The table below lists the transverse speed of sound, formation energy and Poisson's ratio of 9 crystals that contain nitrogen, calculated with MACE-MPA-0 in MACE.

| crystal | transverse speed of sound (km/s) | formation energy (eV/atom) | Poisson's ratio |
|---|---|---|---|
| ScGaInN3 (Cm) | 3.1 | -0.69 | 0.3125 |
| AlIn3Sb3N (R3m) | 1.7 | -0.04 | 0.3584 |
| Hf5C4N (R-3m) | 3.9 | -1.22 | 0.2149 |
| TaVN2 (Pmm2) | 3.4 | -0.96 | 0.3196 |
| Zr2HfTaN4 (P-6m2) | 3.7 | -1.58 | 0.2710 |
| Li5HfAs2N (P4/mmm) | 3.2 | -0.79 | 0.2302 |
| YNbN2 (P3m1) | 4.3 | -1.29 | 0.2678 |
| Cr6Cu2CN (Fm-3m) | 3.7 | -0.03 | 0.2933 |
| Ta3Nb2N5 (Cm) | 3.8 | -1.09 | 0.3156 |

- Compare the transverse speed of sound and formation energy columns: a higher transverse speed of sound tends to go with a lower formation energy.
- Not every pair follows this. For Cr6Cu2CN and Li5HfAs2N the transverse speed of sound is 3.7 km/s and 3.2 km/s, and the formation energy is -0.03 eV/atom and -0.79 eV/atom, so Cr6Cu2CN has the higher transverse speed of sound but the higher formation energy.
- Cr6Cu2CN has the highest formation energy, -0.03 eV/atom, and Zr2HfTaN4 the lowest, -1.58 eV/atom.
- The 3 crystals that contain tantalum have a mean formation energy of -1.21 eV/atom, the others one of -0.68 eV/atom.